I calculated the volume per atom and density of 10 crystals that contain arsenic with AM05, running VASP 6.6.1, and set out the values in the table below. I have included the mean atomic mass for reference. It is taken from the formula, not computed.

```
crystal,structure,volume per atom (Å³),mean atomic mass (u),density (g/cm³)
InPt5As,P4/mmm,16.1,166.4,17.2
BaRh2As2,I4/mmm,20.7,98.6,7.9
InAs,wurtzite,28.4,94.9,5.5
NbAs2,C2/m,17.7,80.9,7.6
Ga2InAs3,Imm2,24.5,79.8,5.4
SrAl2GaAs,P3m1,23.0,57.2,4.1
Ga3AsN2,I-4m2,14.5,52.0,5.9
Al10Sb3As2P5,Pm,23.4,47.0,3.3
AlBAs2,R3m,18.2,46.9,4.3
Li6SbAs,Amm2,17.8,29.8,2.8
```

The density ranges from 2.8 g/cm³ for Li6SbAs to 17.2 g/cm³ for InPt5As. There is a tendency, though not a strict one, for the density to increase with the mean atomic mass. A counterexample: Ga2InAs3 (mean atomic mass 79.8 u, density 5.4 g/cm³) and Ga3AsN2 (mean atomic mass 52.0 u, density 5.9 g/cm³). The mean atomic mass of Ga2InAs3 is higher, yet its density is lower. The lower density of Ga2InAs3 compared with Ga3AsN2 comes entirely from the space its atoms occupy. Its volume per atom is 24.5 Å³, whereas that of Ga3AsN2 is 14.5 Å³, and this outweighs the heavier atoms of Ga2InAs3.